Change in volume per atom and distance to the site's neighbours for a set of point defects in crystals that contain tin

For this exercise we took 19 point defects in crystals that contain tin and calculated their change in volume per atom and distance to the site's neighbours with optB88-vdW, using CP2K. The results are in the table.

```
crystal      crystal structure                                                               defect  change in volume (%)  mean distance to neighbours (Å)
SiSn                      Pmma                                                               25% Sb                 9.029                            2.844
GeSn                      P3m1                                           Bi-doped, cell of 24 atoms                 3.266                            2.880
Nb3Sn                    Pm-3n                                                             16.7% Zr                 2.820                            3.149
Ge2SnTe2Se                P3m1                                           Sb-doped, cell of 24 atoms                 1.668                            2.991
Si11Sn                      Cm                                                             9.09% Ga                 1.569                            2.457
NbSn2Se3S3                P3m1                                           Cl-doped, cell of 36 atoms                 0.935                            2.809
SiGe5Sn2                  P3m1                                                             12.5% Sb                 0.681                            2.726
CuAgHgSnTe4                I-4                                           Pd-doped, cell of 40 atoms                 0.509                            2.660
SrSnP                   P4/nmm                                                               25% Sb                 0.045                            2.511
SiGeSn2                   Pmm2                    6.25% As, +0.5% biaxial strain in the (001) plane                −0.359                            2.655
TiSnS4                   P-3m1                                                             6.25% As                −0.568                            2.620
Sn2TeS3                   P3m1                                           As-doped, cell of 24 atoms                −0.714                            2.757
SnSb2Te4                  R-3m                                           Se-doped, cell of 28 atoms                −0.969                            2.917
Ga4SnO8                   C2/m                                           Al-doped, cell of 26 atoms                −1.063                            1.791
BaSnO3        cubic perovskite                                           Ge-doped, cell of 40 atoms                −1.616                            2.002
HfSnS4                    P2/m  Sc-doped, +1.5% biaxial strain in the (100) plane, cell of 24 atoms                −1.719                            2.589
NbSnS4                   P-3m1                                           Ga-doped, cell of 24 atoms                −3.123                            2.481
SiGe2Sn                    R3m                                            B-doped, cell of 28 atoms                −3.415                            2.209
SnSe2                CdI2 type                                           Ir-doped, cell of 27 atoms                −3.572                            2.540
```

Next we compared the change in volume per atom with the distance to the site's neighbours. Crystals with a larger change in volume per atom mostly had a larger distance to the site's neighbours as well, though not in every case. The trend breaks for Si11Sn with 9.09% Ga and Se-doped SnSb2Te4. Although the change in volume per atom of Si11Sn with 9.09% Ga is larger (1.569 %, compared with −0.969 % for Se-doped SnSb2Te4), the distance to the site's neighbours of Si11Sn with 9.09% Ga is smaller (2.457 Å, compared with 2.917 Å). Looking down the change in volume per atom column, we found the largest value for SiSn with 25% Sb (9.029 %) and the smallest for Ir-doped SnSe2 (−3.572 %).